Computed maximum atomic spin moment and gap between filled and empty levels across nitrogen-doped crystals

For 14 nitrogen-doped crystals, I calculated maximum atomic spin moment and gap between filled and empty levels with PBEsol in SIESTA 5.4.2, and the table collects them. For the structures themselves, a prior relaxation with PBE was used.

| crystal | crystal structure | defect | max. spin moment of an atom (μB) | gap between filled and empty levels (eV) |
|---|---|---|---|---|
| ZnSiO3 | C2/m | N-doped, cell of 30 atoms | 0.71 | 1.2 |
| SnSiO4 | C222_1 | N-doped, cell of 24 atoms | 0.77 | 0.9 |
| YNbO4 | P2/c | N-doped, cell of 24 atoms | 0.59 | 0.7 |
| ZnBe3O4 | Amm2 | N-doped, cell of 32 atoms | 0.74 | 0.6 |
| Ta2O5 | Cmmm | N-doped, cell of 28 atoms | 0.75 | 0.5 |
| ZnSnO3 | R32 | N-doped, cell of 40 atoms | 0.70 | 0.4 |
| HfTi2GeO8 | P2/m | N-doped, cell of 24 atoms | 0.69 | 0.4 |
| TiO2 | Pnma | N-doped, cell of 24 atoms | 0.70 | 0.4 |
| ZrO2 | P2_1/c | N-doped, cell of 24 atoms | 0.62 | 0.3 |
| ZrHf3O8 | Pmm2 | N-doped, cell of 24 atoms | 0.53 | 0.2 |
| MgZnO2 | P3m1 | N-doped, cell of 48 atoms | 0.65 | 0.0 |
| Mg2Zn3O5 | C2/m | N-doped, cell of 30 atoms | 0.33 | 0.0 |
| InGaZnO4 | R3m | N-doped, cell of 28 atoms | 0.48 | 0.0 |
| Mg5ZnO6 | C2/m | N-doped, cell of 24 atoms | 0.60 | 0.0 |

Mostly, the crystals with a larger gap between filled and empty levels also show a larger maximum atomic spin moment. Against the tendency, N-doped YNbO4 and N-doped ZnSnO3 stand the other way round in maximum atomic spin moment: N-doped YNbO4 has the larger gap between filled and empty levels (0.7 eV vs. 0.4 eV), but a maximum atomic spin moment of 0.59 μB, which is smaller than 0.70 μB.